**Surface energy and mean nearest-neighbour distance across a set of films that contain nitrogen**

The table gives calculated values of the surface energy and mean nearest-neighbour distance for 12 films that contain nitrogen. The calculations were done in SevenNet 0.13.0 with SevenNet-l3i5.

| crystal | crystal structure | film | surface energy (J/m²) | mean nearest-neighbour distance (Å) |
|---|---|---|---|---|
| BaSrNF(11-20) | R3m | 3.8 Å | 0.401 | 2.43 |
| NbNO(100) | I4_1md | 3.9 Å | 0.476 | 1.95 |
| SrVN2(010) | P2_1/c | 11.0 Å | 0.898 | 1.99 |
| YN(001) | rock salt | 14.7 Å | 0.923 | 2.40 |
| MgSnN2(11-20) | R3m | 3.4 Å | 1.087 | 1.97 |
| TiNbN2(11-20) | P3m1 | 4.8 Å | 1.126 | 1.94 |
| GeSn2N4(010) | P2_1/m | 5.0 Å | 1.521 | 1.93 |
| ZrHfN2(010) | C2/m | 6.4 Å | 1.954 | 2.15 |
| MgMnMo2N4(11-20) | P-3m1 | 7.1 Å | 1.958 | 2.00 |
| ZrN(110) | rock salt | 11.4 Å | 2.251 | 2.25 |
| Al5GaN6(10-10) | P31m | 4.7 Å | 2.297 | 1.84 |
| ScN(110) | rock salt | 6.4 Å | 2.358 | 2.09 |

Among these crystals, the mean nearest-neighbour distance is largest for BaSrNF(11-20) (2.43 Å) and smallest for Al5GaN6(10-10) (1.84 Å). The mean nearest-neighbour distance and the surface energy do not seem to be related in any clear way for these crystals. NbNO(100) and GeSn2N4(010) have nearly the same mean nearest-neighbour distance (1.95 Å and 1.93 Å), but their surface energy is clearly different, 0.476 J/m² for NbNO(100) and 1.521 J/m² for GeSn2N4(010).